This table summarizes substitution energy, change in volume per atom and distance to the site's neighbours of 12 point defects in crystals that contain silicon, as computed at the PET-OMat-S level with UPET.

| crystal | crystal structure | defect | substitution energy (eV) | change in volume (%) | mean distance to neighbours (Å) |
|---|---|---|---|---|---|
| SiO2 | R32 | Ga-doped, cell of 27 atoms | 5.2 | 3.733 | 1.8433 |
| SiGeS4 | I-4 | Ga-doped, cell of 30 atoms | 0.9 | 1.515 | 2.2938 |
| CoPdSi | P-62m | As-doped, cell of 27 atoms | 0.8 | 0.788 | 2.4196 |
| Si | I-43m | Ga-doped, cell of 46 atoms | 0.5 | 0.484 | 2.4207 |
| Si5Ge | Imm2 | Ga-doped, cell of 30 atoms | 0.3 | 0.748 | 2.4220 |
| Si3Ge4Sn | P-43m | Al-doped, cell of 32 atoms | -0.1 | -1.246 | 2.4613 |
| CoSi2 | fluorite | Ti-doped, cell of 24 atoms | 1.2 | 3.984 | 2.5571 |
| SiSn | P3m1 | As-doped, cell of 36 atoms | 0.2 | -1.004 | 2.5808 |
| Y2AlSi2 | Immm | As-doped, cell of 35 atoms | -0.5 | 0.278 | 2.6663 |
| NbPt2Si3 | Pmc2_1 | Zn-doped, cell of 24 atoms | 0.7 | 0.483 | 2.6943 |
| W3MoSi8 | C2/m | Sn-doped, cell of 36 atoms | 2.2 | 1.906 | 2.7201 |
| ZrTi3Si8 | Amm2 | Sb-doped, cell of 36 atoms | 1.2 | 2.121 | 2.7362 |

We find the lowest substitution energy for As-doped Y2AlSi2, -0.5 eV, and the highest for Ga-doped SiO2, 5.2 eV. Where the change in volume per atom is larger, the substitution energy is usually higher too. This does not hold for Ga-doped Si5Ge and Zn-doped NbPt2Si3: Ga-doped Si5Ge has the larger change in volume per atom (0.748 % against 0.483 %), but its substitution energy is lower (0.3 eV against 0.7 eV). Here the defects carry no charge, and their energies assume atoms are exchanged with the pure elements.